Elastic constant C12 and density of crystals of space group P-43m that contain oxygen

The table lists elastic constant C12 and density for 6 crystals of space group P-43m that contain oxygen, calculated with PBEsol in the unnamed code.

<table>
<tr><th>crystal</th><th>C12 (GPa)</th><th>density (g/cm³)</th></tr>
<tr><td>Ag4SO</td><td>69</td><td>6.364</td></tr>
<tr><td>CrReO4</td><td>79</td><td>6.228</td></tr>
<tr><td>Be4Te3O</td><td>57</td><td>5.227</td></tr>
<tr><td>Cu4SO</td><td>97</td><td>5.387</td></tr>
<tr><td>Au4SO</td><td>99</td><td>11.516</td></tr>
<tr><td>Be4Se3O</td><td>66</td><td>4.322</td></tr>
</table>

- Elastic constant C12 tends to be higher where density is higher.
- One exception: the density of Ag4SO is higher than that of Cu4SO, 6.364 g/cm³ against 5.387 g/cm³, yet its elastic constant C12, 69 GPa, is lower than 97 GPa.
- Elastic constant C12 spans from 57 GPa for Be4Te3O to 99 GPa for Au4SO.